# Point defects in crystals that contain tellurium compared by change in volume per atom, distance to the site's neighbours and substitution energy

The table lists change in volume per atom, distance to the site's neighbours and substitution energy for 14 point defects in crystals that contain tellurium, calculated with PBEsol in CP2K 2026.2.

```
crystal       crystal structure                      defect  change in volume (%)  mean distance to neighbours (Å)  substitution energy (eV)
Hg2TeSe                     R3m  In-doped, cell of 28 atoms                   0.7                            2.732                     −0.32
Sn3PbTe4                   Cmmm  Bi-doped, cell of 32 atoms                   0.4                            3.183                      0.67
PbTe                  rock salt   W-doped, cell of 32 atoms                  −1.8                            2.860                      4.32
SnTe                  rock salt   S-doped, cell of 32 atoms                  −1.0                            3.067                     −0.07
Hf2Sn2TeS7                   Cm  Sb-doped, cell of 24 atoms                   1.4                            2.650                      4.13
GaInTe2                  I4/mcm  Pb-doped, cell of 32 atoms                   0.2                            3.493                      0.10
Cd3Hg3Te4Se2                 Cm   I-doped, cell of 24 atoms                   3.9                            3.117                      0.33
InMo3Te3                 P6_3/m  Pb-doped, cell of 28 atoms                  −0.5                            3.503                      0.45
HgZnTe2                     R3m  Ga-doped, cell of 28 atoms                   1.3                            2.790                      0.81
Cd4Te3Se                  P-43m   P-doped, cell of 32 atoms                  −1.1                            2.512                      1.66
Cs2TeCl6                  Fm-3m  In-doped, cell of 36 atoms                  −1.5                            2.542                     −0.64
InCdSbTe                    R3m  Bi-doped, cell of 28 atoms                   0.7                            2.903                      0.33
CdHg4Te5                  I-4m2  Cu-doped, cell of 30 atoms                  −2.5                            2.577                      0.59
VAg3Te4                   P-43m  Se-doped, cell of 32 atoms                  −1.0                            2.526                     −0.42
```

W-doped PbTe tops the table in substitution energy with 4.32 eV, while In-doped Cs2TeCl6 comes last with −0.64 eV. In this table, the change in volume per atom and the substitution energy are not related in any clear way. Defects are neutral throughout, and each energy is for atoms exchanged with the pure elements.